**Table: effective hole mass, lattice parameter a and effective electron mass for crystals of space group P3m1 that contain phosphorus**

This table lists the effective hole mass, lattice parameter a and effective electron mass of 8 crystals of space group P3m1 that contain phosphorus. All values were calculated with PBEsol+D3(BJ) in GPAW 26.7.0.

| crystal | hole mass (mₑ) | a (Å) | electron mass (mₑ) |
|---|---|---|---|
| AlIn2AsP2 | 0.164 | 4.06 | 0.08 |
| Al3SbAsP | 0.254 | 4.04 | 0.32 |
| Ga2InP3 | 0.205 | 3.93 | 0.10 |
| Al5GaAs3P3 | 0.297 | 3.91 | 0.33 |
| Al2GaAsP2 | 0.275 | 3.89 | 0.32 |
| Al3AsP2 | 0.312 | 3.89 | 0.31 |
| AlGa2P3 | 0.246 | 3.85 | 0.35 |
| GaAlP2 | 0.302 | 3.84 | 0.35 |

- A rough rule holds in this set. A larger effective electron mass tends to come with a smaller lattice parameter a. Treat it as a tendency only.
- The trend does not hold for every pair. Compare Al3SbAsP with Al3AsP2. The effective electron mass of Al3SbAsP is 0.32 mₑ, that of Al3AsP2 is 0.31 mₑ. But the lattice parameter a of Al3SbAsP is larger, at 4.04 Å against 3.89 Å.
- For AlIn2AsP2 the lattice parameter a is 4.06 Å. No crystal in the table goes above that. For GaAlP2 it is 3.84 Å, and none goes below.
- In this table, 5 crystals contain gallium. Their mean lattice parameter a is 3.88 Å. The remaining crystals average 4.00 Å.